# Volume per atom and density in crystals that contain tungsten

Here we compare 11 crystals that contain tungsten. We calculate their volume per atom and density with EAM, using LAMMPS 22 Jul 2025. The formula fixes the mean atomic mass, so no calculation enters it.

| crystal | volume per atom (Å³) | density (g/cm³) | mean atomic mass (u) |
|---|---|---|---|
| Cu5W (P6_322) | 12.51 | 11.100 | 83.60 |
| TaCo6W (P4/mmm) | 12.29 | 12.129 | 89.80 |
| Ti2W (I4/mmm) | 16.97 | 9.120 | 93.19 |
| TiW (Imma) | 16.74 | 11.494 | 115.85 |
| WMo3 (Immm) | 15.75 | 12.429 | 117.92 |
| TaCo2W2 (I4/mmm) | 14.66 | 15.101 | 133.30 |
| WMo (Imma) | 15.88 | 14.632 | 139.90 |
| WMo (R3) | 16.55 | 14.035 | 139.90 |
| WMo (Fd-3m) | 15.87 | 14.638 | 139.90 |
| Au3Pt3WMo (I4mm) | 16.60 | 18.203 | 181.99 |
| ReW3 (Immm) | 15.14 | 20.227 | 184.43 |

On the whole, the crystals with the higher density also have the higher mean atomic mass. TaCo2W2 and WMo (Imma) break the tendency. The density is higher for TaCo2W2 (15.101 g/cm³, against 14.632 g/cm³), while the mean atomic mass is lower for TaCo2W2 (133.30 u, against 139.90 u). Why is WMo (Imma) less dense than TaCo2W2 although its atoms are heavier? Density equals mean atomic mass over volume per atom, and the volume per atom of WMo (Imma) is 15.88 Å³, against 14.66 Å³ for TaCo2W2. That larger volume more than makes up for the heavier atoms. The density ranges from 9.120 g/cm³ for Ti2W to 20.227 g/cm³ for ReW3.